### Reading a table of crystals of space group P3m1: elastic constant C44, minimum optical phonon frequency and elastic constant C12

The elastic constant C44, minimum optical phonon frequency and elastic constant C12 of 14 crystals of space group P3m1 appear in the table that follows. They come from calculations with PBE+D3, carried out in CP2K.

| crystal | C44 (GPa) | min. optical phonon at Γ (cm⁻¹) | C12 (GPa) |
|---|---|---|---|
| Al2GePbI2 | 8.05 | 38.25 | 32.8 |
| Hg3TeSeS | 8.21 | 11.93 | 38.2 |
| SiPb3 | 8.59 | 11.93 | 20.2 |
| Sn2TeSeS2 | 8.81 | 22.99 | 37.2 |
| Sn4SeS7 | 9.77 | 69.05 | 30.0 |
| Cd2Hg2SeS3 | 11.42 | 19.93 | 48.3 |
| ZnCdTe2 | 13.17 | 50.12 | 33.6 |
| ZnCdSe2 | 15.47 | 62.85 | 43.7 |
| CdZnS2 | 19.21 | 85.29 | 50.7 |
| AlIn3SbAs3 | 20.84 | 31.03 | 38.4 |
| AlTlAsP | 23.26 | 46.33 | 41.3 |
| Al2SbAs | 27.31 | 56.77 | 38.5 |
| Al3AsP2 | 40.47 | 78.66 | 48.6 |
| LuBiO3 | 57.86 | 74.24 | 132.2 |

The elastic constant C12 and the elastic constant C44 broadly rise together: the crystals with a higher elastic constant C12 are, for the most part, those with a higher elastic constant C44. This does not hold for every pair. Although the elastic constant C12 of Cd2Hg2SeS3 (48.3 GPa) is higher than that of AlIn3SbAs3 (38.4 GPa), the elastic constant C44 of Cd2Hg2SeS3 is lower: 11.42 GPa against 20.84 GPa.

The elastic constant C12 is highest for LuBiO3 (132.2 GPa) and lowest for SiPb3 (20.2 GPa). The elastic constant C12 hardly distinguishes Cd2Hg2SeS3 (48.3 GPa) from Al3AsP2 (48.6 GPa), yet their elastic constants C44 differ markedly, at 11.42 GPa and 40.47 GPa.